## Defect formation energy and maximum shift of a host atom in point defects in crystals that contain copper

The table lists defect formation energy and maximum shift of a host atom for 14 point defects in crystals that contain copper. All values were calculated with PET-OMAD-S in UPET 0.3.1.

<table>
<tr><th>crystal</th><th>crystal structure</th><th>defect</th><th>defect formation energy (eV)</th><th>max. shift of a host atom (Å)</th></tr>
<tr><td>CuPt</td><td>R-3m</td><td>Pt vacancy, cell of 31 atoms</td><td>1.9</td><td>0.06</td></tr>
<tr><td>TiAl2Cu</td><td>P4/mmm</td><td>Ti vacancy, cell of 31 atoms</td><td>2.1</td><td>0.06</td></tr>
<tr><td>Cu3Ag</td><td>Cu3Au type</td><td>Ag vacancy, cell of 31 atoms</td><td>1.2</td><td>0.07</td></tr>
<tr><td>TiCu</td><td>P4/nmm</td><td>Ti vacancy, cell of 31 atoms</td><td>2.9</td><td>0.09</td></tr>
<tr><td>Ga2Cu</td><td>P4/mmm</td><td>Ga interstitial, cell of 25 atoms</td><td>1.7</td><td>0.19</td></tr>
<tr><td>In5CuSe8</td><td>F-43m</td><td>In vacancy (4-fold site), cell of 27 atoms</td><td>2.9</td><td>0.22</td></tr>
<tr><td>Cu2HgSiTe4</td><td>I-42m</td><td>Cu-on-Hg antisite, cell of 32 atoms</td><td>0.3</td><td>0.22</td></tr>
<tr><td>CuAu2</td><td>P-3m1</td><td>N interstitial, cell of 28 atoms</td><td>2.4</td><td>0.22</td></tr>
<tr><td>CaCuO2</td><td>P4/mmm</td><td>Ca-on-Cu antisite, cell of 32 atoms</td><td>-2.9</td><td>0.22</td></tr>
<tr><td>Zn2GaCuS4</td><td>I-42m</td><td>Ga-on-Cu antisite, cell of 32 atoms</td><td>1.8</td><td>0.32</td></tr>
<tr><td>TlCu2Te2</td><td>I4/mmm</td><td>Cu interstitial, cell of 26 atoms</td><td>0.3</td><td>0.40</td></tr>
<tr><td>CuGeAs</td><td>half-Heusler</td><td>N interstitial, cell of 25 atoms</td><td>1.3</td><td>0.50</td></tr>
<tr><td>GaCuS2</td><td>Pmn2_1</td><td>S vacancy (next to 1 Cu and 3 Ga), cell of 31 atoms</td><td>2.3</td><td>0.87</td></tr>
<tr><td>ZnCu2GeTe4</td><td>I-42m</td><td>Te-on-Cu antisite, −0.5% biaxial strain in the (001) plane, cell of 32 atoms</td><td>1.8</td><td>1.57</td></tr>
</table>

Across these crystals, defect formation energy does not follow maximum shift of a host atom in any clear way.

For these energies, the defects carry no charge and atoms are exchanged with the pure elements.